## Results for point defects in crystals that contain oxygen: density of states near the Fermi level and substitution energy

Calculated quantities: density of states near the Fermi level and substitution energy. Set: 15 point defects in crystals that contain oxygen. Method: r2SCAN. Program: VASP.

| crystal | crystal structure | defect | DOS within 0.4 eV of the Fermi level (states/eV per atom) | substitution energy (eV) |
|---|---|---|---|---|
| SrRuO3 | Imma | F-doped, cell of 30 atoms | 0.30 | -0.71 |
| NbO | Pm-3m | Bi-doped, cell of 24 atoms | 0.35 | 4.84 |
| KNb4O5F | P4/mmm | N-doped, cell of 33 atoms | 0.25 | 2.48 |
| Fe3O4 | Fd-3m | Co-doped, cell of 28 atoms | 0.43 | 0.64 |
| RuO2 | Pa-3 | N-doped, cell of 48 atoms | 0.53 | 2.72 |
| La3GaO | Pm-3m | N-doped, cell of 35 atoms | 0.61 | 2.61 |
| IrO2 | P4_2/mnm | Li-doped, cell of 24 atoms | 0.46 | -1.11 |
| CoPtO2 | R-3m | F-doped, cell of 28 atoms | 0.35 | 1.09 |
| Na3InO2 | Pmmm | Cd-doped, cell of 24 atoms | 0.20 | 0.20 |
| ZnCuO2 | P3m1 | Cl-doped, cell of 36 atoms | 0.60 | 0.64 |
| Ba2ZrRuO6 | P4/mmm | Cs-doped, cell of 40 atoms | 0.19 | 3.94 |
| SrPd3O4 | Pm-3n | P-doped, cell of 32 atoms | 0.24 | 3.01 |
| CdO | rock salt | As-doped, cell of 32 atoms | 0.23 | 4.82 |
| MgCu2O3 | Pmmn | N-doped, cell of 48 atoms | 0.32 | 3.77 |
| Sr2TiTaO6 | P4/mmm | Hf-doped, cell of 40 atoms | 0.20 | -0.58 |

The highest substitution energy in the table belongs to Bi-doped NbO (4.84 eV), the lowest to Li-doped IrO2 (-1.11 eV). No clear relation between density of states near the Fermi level and substitution energy is seen in this table. All defects are treated as neutral, with energies given for exchange of atoms with the pure elements.